**Summary of density and volume per atom across crystals that contain ruthenium**

I've put the density and volume per atom of 15 crystals that contain ruthenium into the table below. The figures come from PBEsol calculations run in Quantum ESPRESSO. Unlike the other values, the mean atomic mass does not depend on the calculations, only on the formula.

```
crystal            structure  density (g/cm³)  mean atomic mass (u)  volume per atom (Å³)
Ti2FeRuO6                 R3              6.0                 34.86                 9.587
Co3RuSi3Ge                R3              7.8                 54.34                11.522
NbRuCN                 P-6m2              7.7                 55.00                11.819
FeRu                  P4/nmm             10.7                 78.46                12.158
Al4CoNiRu2              R-3m              7.2                 53.46                12.323
BaRuO3      cubic perovskite              7.5                 57.28                12.617
Sr3TiRuO7               I4mm              5.7                 43.65                12.709
Ga3NiRu2               P-3m1             10.1                 78.33                12.880
Ru2SiGe              Heusler              9.8                 75.71                12.887
AlRu7                  Fm-3m             11.4                 91.81                13.417
TiRu6Mo                P-6m2             11.3                 93.78                13.764
Al4CuRu                 I422              5.0                 45.42                15.030
HfInIrRu               F-43m             14.9                146.65                16.330
AlCd2Ru                   Pm              7.9                 88.22                18.556
Ru2Sn3                 P-4c2              9.9                111.65                18.782
```

Broadly, the higher the mean atomic mass, the larger the volume per atom, though the rule is not strict. FeRu goes against this: its mean atomic mass is higher than that of Al4CuRu (78.46 u against 45.42 u), yet its volume per atom is smaller (12.158 Å³ against 15.030 Å³).